The longitudinal speed of sound, density and shear modulus shown below were not measured but calculated, with PBEsol in the unnamed plane-wave code, for 16 crystals of space group C2/m.

| crystal | longitudinal speed of sound (km/s) | density (g/cm³) | shear modulus (GPa) |
|---|---|---|---|
| HfCu2Se3 | 3.49 | 7.483 | 26 |
| CdSn5Se6 | 3.75 | 6.339 | 25 |
| TaAg5 | 4.11 | 11.948 | 46 |
| Ta6C5 | 6.06 | 14.663 | 187 |
| Ti3TaMn4 | 6.21 | 8.681 | 90 |
| La2AlGaO6 | 6.57 | 6.953 | 85 |
| TaAlO4 | 6.88 | 6.391 | 82 |
| Sc2Ga2InN5 | 7.44 | 6.377 | 115 |
| HfMo2N3 | 7.45 | 10.991 | 210 |
| Sc3Ga2InN6 | 7.62 | 6.054 | 107 |
| Zr6C5 | 7.75 | 6.575 | 148 |
| Zr3TiNb2N6 | 8.25 | 7.457 | 163 |
| TiO2 | 8.65 | 3.743 | 64 |
| Sc5InN6 | 8.82 | 5.150 | 146 |
| Sc4GaN5 | 9.02 | 4.898 | 140 |
| Sc4AlN5 | 9.97 | 4.328 | 160 |

Of all the crystals listed, Ta6C5 has the highest density (14.663 g/cm³) and TiO2 the lowest (3.743 g/cm³). As a rule of thumb for this table, a higher longitudinal speed of sound mostly comes with a lower density, even if not every pair of crystals follows it.

We should not expect the rule to hold for every pair. For HfMo2N3 and CdSn5Se6, the longitudinal speed of sound values are 7.45 km/s and 3.75 km/s, so HfMo2N3 has the higher one, but the density values are 10.991 g/cm³ and 6.339 g/cm³, and the density of HfMo2N3 is higher. Likewise, Zr3TiNb2N6 and Sc2Ga2InN5 do not follow the pattern. With 8.25 km/s, Zr3TiNb2N6 has the higher longitudinal speed of sound, compared with 7.44 km/s for Sc2Ga2InN5, and yet the density of Zr3TiNb2N6, which is 7.457 g/cm³, is higher than that of Sc2Ga2InN5, which is 6.377 g/cm³. Two crystals can be alike in one property and quite different in another. Sc2Ga2InN5 and HfMo2N3 have nearly the same longitudinal speed of sound, 7.44 km/s and 7.45 km/s, but their density differs clearly, at 6.377 g/cm³ and 10.991 g/cm³. Averaged over the 4 crystals that contain tantalum, the density is 10.421 g/cm³. For all the other crystals, the average is 6.362 g/cm³.